# Fermi velocity, mean nearest-neighbour distance and density of crystals of two elements

The table below lists Fermi velocity, mean nearest-neighbour distance and density for 10 crystals of two elements. All values were calculated with r2SCAN+SOC in the unnamed plane-wave code.

```
crystal	structure	mean Fermi velocity (×10⁵ m/s)	mean nearest-neighbour distance (Å)	density (g/cm³)
ZrP2	P6/mmm	7.755	2.541	5.2
Al2Mo	P6/mmm	3.981	2.586	5.5
Zr2S	CdI2 type	3.884	2.585	5.8
YGa2	P6/mmm	6.871	2.665	6.1
ZrAg	P4/nmm	5.053	2.907	8.3
InAg	C2/m	12.418	2.849	8.8
Ag3Pd	Cu3Au type	9.718	2.862	10.8
RuW	Cmmm	4.694	2.620	16.0
ThPt3	Cu3Au type	1.727	2.978	18.2
Pt3Mo	I4/mmm	4.108	2.745	18.7
```

The largest mean nearest-neighbour distance belongs to ThPt3, with 2.978 Å. The smallest belongs to ZrP2, with 2.541 Å. Crystals with a higher density mostly have a larger mean nearest-neighbour distance as well. It is a tendency, not a strict rule. Against this, RuW has a higher density than ZrAg (16.0 g/cm³ against 8.3 g/cm³). Its mean nearest-neighbour distance, 2.620 Å, is smaller than that of ZrAg, 2.907 Å.